# Net spin moment per atom, density of states near the Fermi level and work function for a set of films with (0001) faces

For 11 films with (0001) faces we calculated the net spin moment per atom, density of states near the Fermi level and work function with PBE, running GPAW, and the results are summarised below. The geometries used here come from an earlier relaxation with PBEsol.

```
crystal        crystal structure                     film  net moment per atom (μB)  DOS within 0.2 eV of the Fermi level (states/eV per atom)  work function (eV)
NiPt2(0001)                    –  13 Å, Pt at the surface                      0.47                                                       1.46                 5.4
Mn3Sn(0001)             P6_3/mmc                    6.4 Å                      1.50                                                       1.20                 4.4
Co(0001)                P6_3/mmc                    6.0 Å                      1.63                                                       1.14                 5.0
CoIr(0001)                     –   8 Å, Ir at the surface                      0.93                                                       1.10                 5.4
CoNi(0001)                     –   8 Å, Ni at the surface                      1.18                                                       1.05                 4.9
CoPd(0001)                     –   8 Å, Pd at the surface                      0.94                                                       1.00                 5.0
CrSn2(0001)                    –  10 Å, Cr at the surface                      0.98                                                       0.79                 4.1
CrMoSn4(0001)                  –  10 Å, Mo at the surface                      0.48                                                       0.75                 4.2
Fe3Ge(0001)             P6_3/mmc                    8.3 Å                      1.60                                                       0.73                 4.4
CrWSn4(0001)                   –   10 Å, W at the surface                      0.49                                                       0.70                 4.3
CoCu(0001)                     –   8 Å, Cu at the surface                      0.79                                                       0.52                 4.9
```

The net spin moment per atom ranges from 0.47 μB for NiPt2(0001) to 1.63 μB for Co(0001). In this table there is no clear relation between density of states near the Fermi level and net spin moment per atom. Splitting the table, the 3 crystals that contain chromium give a mean net spin moment per atom of 0.65 μB, the remainder 1.13 μB.